Results for films with (110) faces that contain lead: work function and surface energy

For 11 films with (110) faces that contain lead I calculated the work function and surface energy with PBEsol, using GPAW 26.7.0, and the following table sets out the results.

| crystal | crystal structure | film | work function (eV) | surface energy (J/m²) |
|---|---|---|---|---|
| NaInPtPb(110) | F-43m | 9.7 Å | 3.1 | 0.232 |
| PbSnS2(110) | P4/mmm | 14.6 Å | 3.7 | 0.274 |
| PdPb4(110) | Ccce | 11.8 Å | 3.9 | 0.582 |
| PbBi(110) | P4/mmm | 12.2 Å | 4.0 | 0.423 |
| Sc2ZnPb(110) | P4/mmm | 9.8 Å | 4.0 | 1.042 |
| AgSnPb(110) | Fmmm | 7.4 Å | 4.0 | 0.624 |
| PbS(110) | rock salt | 14.6 Å | 4.1 | 0.597 |
| NbCoPb(110) | half-Heusler | 8.5 Å | 4.3 | 2.017 |
| CdPtPb(110) | half-Heusler | 11.5 Å | 4.3 | 0.919 |
| PbSe(110) | rock salt | 6.5 Å | 4.4 | 0.597 |
| FeRu2Pb(110) | Heusler | 8.8 Å | 4.5 | 1.625 |

Where the work function is larger, the surface energy is mostly higher as well. I would point to PbSe(110) and Sc2ZnPb(110) as a case that goes against this. Although PbSe(110) has the larger work function (4.4 eV, compared with 4.0 eV), its surface energy (0.597 J/m²) is lower than that of Sc2ZnPb(110) (1.042 J/m²). Of the crystals in the table, NbCoPb(110) has the highest surface energy (2.017 J/m²) and NaInPtPb(110) the lowest (0.232 J/m²).